Formation energy, mean nearest-neighbour distance and net spin moment per atom of crystals of space group Fmm2 from calculation

Calculations with PBE in VASP provided the formation energy, mean nearest-neighbour distance and net spin moment per atom of the 10 crystals of space group Fmm2 listed here. The mean atomic mass is derived from the composition and does not depend on the calculations.

\begin{tabular}{lrrrr}
\hline
crystal & formation energy (eV/atom) & mean atomic mass (u) & mean nearest-neighbour distance (Å) & net moment per atom (μB) \\
\hline
MnFeNi & 0.0205 & 56 & 2.4702 & 0.0 \\
NiAu2Pd2Pt3 & 0.0440 & 156 & 2.7390 & 0.2 \\
MnFePt & -0.1166 & 102 & 2.5594 & 0.0 \\
Sc2Co2SiSn & -0.2839 & 59 & 2.5486 & 0.0 \\
CoPd3B2 & -0.0228 & 67 & 2.2735 & 0.2 \\
FePt3B2 & -0.0001 & 110 & 2.3205 & 0.4 \\
FeNi3B2 & -0.2484 & 42 & 2.1330 & 0.3 \\
FePd3B2 & -0.0288 & 66 & 2.2943 & 0.4 \\
Na3VSb2Cl2 & -0.6557 & 54 & 2.6027 & 0.2 \\
Fe3CoB2 & -0.3000 & 41 & 2.1356 & 1.1 \\
\hline
\end{tabular}

The formation energy ranges from -0.6557 eV/atom for Na3VSb2Cl2 to 0.0440 eV/atom for NiAu2Pd2Pt3. Crystals with a higher mean atomic mass mostly have a higher formation energy as well. The tendency fails for MnFePt and MnFeNi. Although MnFePt has the higher mean atomic mass, 102 u against 56 u, its formation energy of -0.1166 eV/atom is lower than the 0.0205 eV/atom of MnFeNi. Along FeNi3B2 -0.2484 eV/atom, FePd3B2 -0.0288 eV/atom, FePt3B2 -0.0001 eV/atom, where a single element moves down its group, the formation energy grows at each step. Of the crystals in the table, 3 contain palladium. Their mean formation energy is -0.0025 eV/atom, while the others average -0.2263 eV/atom.